# Crystals of space group I-42m, calculated Debye temperature and elastic constant C13

The table below lists Debye temperature and elastic constant C13 for 7 crystals of space group I-42m, calculated with PET-OMat-S in UPET 0.3.1.

```
crystal,elastic Debye temperature (K),C13 (GPa)
Li3PO4,649,61.8
MgCd2HgS4,221,46.0
Mg2GaAgSe4,215,40.6
Mg2AlCuTe4,209,33.9
CaCu2GeSe4,199,43.6
Zn2AlAgTe4,199,34.1
CoCu2GeTe4,170,30.3
```

Crystals with a higher elastic constant C13 mostly have a higher Debye temperature as well. CaCu2GeSe4 and Mg2AlCuTe4 run against this tendency. CaCu2GeSe4 has the higher elastic constant C13, 43.6 GPa against 33.9 GPa, yet its Debye temperature is lower: 199 K against 209 K. The 3 crystals that contain tellurium have a mean elastic constant C13 of 32.8 GPa. The others average 48.0 GPa.